Calculated band gap and effective electron mass, crystals that contain gallium

This table holds band gap and effective electron mass of 8 crystals that contain gallium. None of it is measured. I calculated everything with LDA in PySCF. Before computing the values, I relaxed the structures with PBEsol. The mean atomic mass is not a calculated result. It follows from the formula.

| crystal | structure | mean atomic mass (u) | band gap (eV) | electron mass (mₑ) |
|---|---|---|---|---|
| GaAlN2 | P-4m2 | 31.18 | 2.9 | 0.26 |
| Al2GaInN4 | P-42m | 36.82 | 2.0 | 0.22 |
| YAl2GaN4 | P-42m | 33.58 | 1.9 | 0.24 |
| GaN | zinc blende | 41.87 | 1.7 | 0.16 |
| Ga2AsP | P-4m2 | 61.34 | 0.9 | 0.06 |
| Al3GaSb2As2 | P-4m2 | 68.00 | 0.7 | 0.07 |
| GaInCdSe4 | P222 | 87.55 | 0.7 | 0.11 |
| GaB3P4 | P-43m | 28.26 | 0.4 | 0.23 |

The effective electron mass is largest for GaAlN2, with 0.26 mₑ, and smallest for Ga2AsP, with 0.06 mₑ. Crystals with a larger effective electron mass mostly have a lower mean atomic mass. GaInCdSe4 and Ga2AsP go against this. GaInCdSe4 has the larger effective electron mass (0.11 mₑ against 0.06 mₑ), yet its mean atomic mass is higher: 87.55 u against 61.34 u. 4 crystals contain nitrogen. Their effective electron mass averages 0.22 mₑ, against 0.12 mₑ for the remaining ones. LDA tends to give band gaps below the measured values.